# Computed band gap, formation energy, density of states near the Fermi level and density for crystals of space group Cm

For 11 crystals of space group Cm, I ran PBEsol calculations in the unnamed plane-wave code and collected the band gap, formation energy, density of states near the Fermi level and density in the table below.

<table>
<tr><th>crystal</th><th>band gap (eV)</th><th>formation energy (eV/atom)</th><th>DOS within 0.2 eV of the Fermi level (states/eV per atom)</th><th>density (g/cm³)</th></tr>
<tr><td>Si5Sn3</td><td>0.0</td><td>0.184</td><td>0.15</td><td>4.1</td></tr>
<tr><td>Ta5NbC3</td><td>0.0</td><td>-0.647</td><td>0.24</td><td>14.0</td></tr>
<tr><td>W2MoSi4Ge2</td><td>0.0</td><td>-0.359</td><td>0.13</td><td>9.6</td></tr>
<tr><td>Ta3CN2</td><td>0.0</td><td>-1.006</td><td>0.45</td><td>14.9</td></tr>
<tr><td>VW2Si3Ge3</td><td>0.0</td><td>-0.274</td><td>0.33</td><td>9.6</td></tr>
<tr><td>Cu2HgGeTeSeS2</td><td>0.0</td><td>-0.222</td><td>0.06</td><td>6.3</td></tr>
<tr><td>TaWN2</td><td>0.0</td><td>-0.519</td><td>0.54</td><td>13.4</td></tr>
<tr><td>NbW2SiGe5</td><td>0.0</td><td>-0.202</td><td>0.32</td><td>10.5</td></tr>
<tr><td>TiNi2Pt2Mo</td><td>0.0</td><td>-0.499</td><td>0.68</td><td>13.4</td></tr>
<tr><td>TaW2CN2</td><td>0.0</td><td>-0.662</td><td>0.30</td><td>15.8</td></tr>
<tr><td>Si5Pb3</td><td>0.0</td><td>0.289</td><td>0.34</td><td>6.4</td></tr>
</table>

There is a tendency for the formation energy to be lower where the density is higher. NbW2SiGe5 and W2MoSi4Ge2 go against this: the density of NbW2SiGe5 is higher (10.5 g/cm³ against 9.6 g/cm³), yet its formation energy is higher (-0.202 eV/atom against -0.359 eV/atom). The extremes of the density are TaW2CN2 at 15.8 g/cm³ and Si5Sn3 at 4.1 g/cm³.

Keep in mind that PBEsol usually gives band gaps smaller than the measured values.